We consider here 8 crystals of space group R-3m, whose elastic constant C13, Debye temperature and elastic constant C44 were computed with PET-OMat-S in UPET and are listed in the table that follows.

```
crystal     C13 (GPa)  elastic Debye temperature (K)  C44 (GPa)
Na4HgSb2         4.80                         148.40          3
Hg2TeS          44.85                         138.21         16
Fe2PI           -3.99                         319.67         31
Cu6Pt          102.44                         329.31         47
In2Co3Te2       44.56                         272.79         49
NiAgRu2        106.71                         384.78         64
AlCoNi2         94.07                         468.55         72
TiNbAl2Ru4     148.94                         458.31         97
```

The Debye temperature ranges from 138.21 K for Hg2TeS to 468.55 K for AlCoNi2. There is a general tendency for the Debye temperature to be higher in those crystals whose elastic constant C44 is higher. The tendency does not hold for Hg2TeS and Na4HgSb2. Although the elastic constant C44 of Hg2TeS is higher (16 GPa as against 3 GPa), its Debye temperature of 138.21 K is lower than the 148.40 K of Na4HgSb2.